Calculated formation energy, volume per atom and density of crystals of three elements

I calculated the formation energy, volume per atom and density of 8 crystals of three elements with SevenNet-l3i5, using SevenNet, and collect the results in the table below.

```
crystal   structure  formation energy (eV/atom)  volume per atom (Å³)  density (g/cm³)
Ta2Mo3C5      P-6m2                     -0.1508                  10.8             10.9
Si2CO6         C222                     -2.0845                  11.8              2.6
NaCuF2       P4/mmm                     -1.8180                  12.1              4.3
LaCo2B2      I4/mmm                     -0.5081                  13.3              6.9
FeNiPd2        P2/m                     -0.0001                  13.7              9.9
NiPtSi2      Pmc2_1                     -0.6010                  13.7              9.4
HfTiSi2      P2_1/m                     -0.7876                  16.2              7.2
Zr2TiSi     Heusler                     -0.2947                  18.4              5.8
```

At 18.4 Å³, the volume per atom of Zr2TiSi is the largest in the table. The smallest volume per atom, 10.8 Å³, belongs to Ta2Mo3C5. The volumes per atom and formation energies in the table do not vary together in any evident manner. Splitting the table, the 4 crystals that contain silicon average 15.0 Å³ in volume per atom, while the others average 12.5 Å³.